# Calculated density and volume per atom of crystals that contain nitrogen

The following table contains calculated density and volume per atom for 8 crystals that contain nitrogen. The calculations were done with RPBE+D3 in VASP 6.6.1. The mean atomic mass follows from the formula alone and is not a result of the calculations.

| crystal | mean atomic mass (u) | density (g/cm³) | volume per atom (Å³) |
|---|---|---|---|
| ZnSnN2 (P-6m2) | 53.03 | 5.8 | 15.060 |
| GaN (zinc blende) | 41.87 | 6.0 | 11.664 |
| ZnSiN2 (P-6m2) | 30.37 | 4.4 | 11.554 |
| ZnGeN2 (P-6m2) | 41.51 | 5.3 | 13.023 |
| AlN (wurtzite) | 20.49 | 3.2 | 10.501 |
| InN (zinc blende) | 64.41 | 6.6 | 16.131 |
| InAlN2 (Pmn2_1) | 42.45 | 5.4 | 12.980 |
| InB3N4 (P-43m) | 25.41 | 5.2 | 8.139 |

In this set, the density is highest for InN and lowest for AlN. The mean atomic mass and the density mostly rise together in this table: a higher mean atomic mass usually goes with a higher density. For ZnSnN2 and GaN, the trend is reversed: ZnSnN2 has the higher mean atomic mass of the two (53.03 u and 41.87 u), but the density of ZnSnN2 (5.8 g/cm³) is lower than that of GaN (6.0 g/cm³).